For 11 films with (001) faces, the following table gives the work function and mean nearest-neighbour distance as calculated with PBE in the unnamed plane-wave code.

| crystal | crystal structure | film | work function (eV) | mean nearest-neighbour distance (Å) |
|---|---|---|---|---|
| NaTl(001) | Fd-3m | 9.6 Å | 2.886 | 3.329 |
| TeSe2(001) | – | 10 Å, Se at the surface | 5.488 | 2.785 |
| TaW2(001) | Fmmm | 6.8 Å | 4.864 | 2.766 |
| PdTe2(001) | Pa-3 | 16.7 Å | 4.671 | 2.741 |
| SrSi2(001) | P4_132 | 9.8 Å | 3.575 | 2.649 |
| TiCu2W(001) | – | 12 Å, W at the surface | 4.949 | 2.602 |
| TiCu(001) | – | 12 Å, Ti at the surface | 4.140 | 2.593 |
| Al6Cu4Ag2Pt3(001) | – | 13 Å, Ag at the surface | 3.686 | 2.562 |
| TiSe(001) | Pnma | 9.4 Å | 3.938 | 2.538 |
| Al5CoCu(001) | – | 13 Å, Cu at the surface | 4.469 | 2.488 |
| SrRuO3(001) | Pnma | 5.6 Å | 3.956 | 2.035 |

In this table, the work function does not follow the mean nearest-neighbour distance in any clear way. TiCu2W(001) and Al6Cu4Ag2Pt3(001) have nearly the same mean nearest-neighbour distance, 2.602 Å and 2.562 Å, but their work function differs clearly: 4.949 eV against 3.686 eV.